Calculated density of states near the Fermi level and net spin moment per atom of crystals that contain cobalt

What follows is a table of 12 crystals that contain cobalt. The density of states near the Fermi level and net spin moment per atom given for each were calculated in SIESTA with LDA. The crystal structures had been relaxed beforehand with another method, PBEsol.

```
crystal	structure	DOS within 0.2 eV of the Fermi level (states/eV per atom)	net moment per atom (μB)
ScCo5	P6/mmm	1.703	1.07
CoRh	P2/m	1.625	0.84
MnCo2Ni5	Cmmm	1.322	1.08
FeCoNi	I4mm	1.180	1.57
Fe3CoNi3	Imm2	1.123	1.54
CaZrMn2Co2	Imm2	1.118	0.70
AlCoRu	Cmcm	1.088	0.54
Fe3CoNi3	Cm	1.085	1.54
CoRuSi2	P2_1	0.794	0.00
HfCoNiSi2	I-4m2	0.752	0.00
CoNiPd2O4	P2/m	0.619	0.06
Al4Co2NiIr	Pmm2	0.577	0.00
```

- Averaged over the 3 crystals that contain iron, the net spin moment per atom comes to 1.55 μB, compared with 0.48 μB for the rest.
- As a broad tendency, the crystals with the larger net spin moment per atom are also those with the higher density of states near the Fermi level, but the tendency admits exceptions.
- Exceptions exist, and Fe3CoNi3 (Cm) and CoRh provide one. Although Fe3CoNi3 (Cm) has the larger net spin moment per atom of the two, 1.54 μB against 0.84 μB, its density of states near the Fermi level of 1.085 states/eV per atom is lower than that of CoRh, 1.625 states/eV per atom.